# Calculated formation energies of crystals of space group R-3m

This table contains 12 crystals of space group R-3m. Their formation energies were computed with LDA in SIESTA 5.4.2. The column of mean atomic mass is taken from the formulae and does not depend on the calculations.

| crystal | formation energy (eV/atom) | mean atomic mass (u) |
|---|---|---|
| AgBiSe2 | -0.22 | 119 |
| SrPbSe2 | -1.41 | 113 |
| CaPbSe2 | -1.38 | 101 |
| MgPbSe2 | -0.93 | 97 |
| NiTe | -0.03 | 93 |
| Sn2Se3S | -0.40 | 84 |
| SiGe3S8 | -0.50 | 42 |
| ZrNbO4 | -3.45 | 41 |
| Ti3SiS8 | -1.34 | 36 |
| Al4Cu | -0.05 | 34 |
| Sc5P2N3 | -2.04 | 33 |
| CaSi2 | -0.48 | 32 |

The formation energy ranges from -3.45 eV/atom for ZrNbO4 to -0.03 eV/atom for NiTe. Within this set, the formation energy gives no clear indication of the mean atomic mass. The formation energy decreases at every step of the series MgPbSe2 -0.93 eV/atom, CaPbSe2 -1.38 eV/atom, SrPbSe2 -1.41 eV/atom, in which a single element moves down its group.